**Table of films that contain nitrogen: band gap, electron affinity and ionisation energy**

Below, the band gap, electron affinity and ionisation energy of 7 films that contain nitrogen are shown. These values were obtained from PBE+D3(BJ) calculations in Quantum ESPRESSO 7.5. Before these calculations, the structures had been relaxed with PBEsol.

```
crystal,crystal structure,film,band gap (eV),electron affinity (eV),ionisation energy (eV)
GaN(110),zinc blende,11.1 Å,1.601,4.15,5.747
Ga2PN(11-20),P3m1,7.0 Å,1.130,4.18,5.306
GaInSbN(11-20),P3m1,7.7 Å,0.199,4.31,4.508
InAlN2(11-20),P3m1,9.9 Å,1.044,4.23,5.279
In3As2N(100),Imm2,8.0 Å,0.785,4.26,5.049
Si3N4(0001),P6_3/m,7.3 Å,1.959,3.81,5.772
InN(10-10),wurtzite,12.3 Å,0.211,4.89,5.105
```

On the whole, the band gap is smaller in crystals whose electron affinity is larger. The trend is not without exceptions. Against this tendency, the band gap of InN(10-10) (0.211 eV) is larger than that of GaInSbN(11-20) (0.199 eV), although InN(10-10) has a larger electron affinity (4.89 eV against 4.31 eV).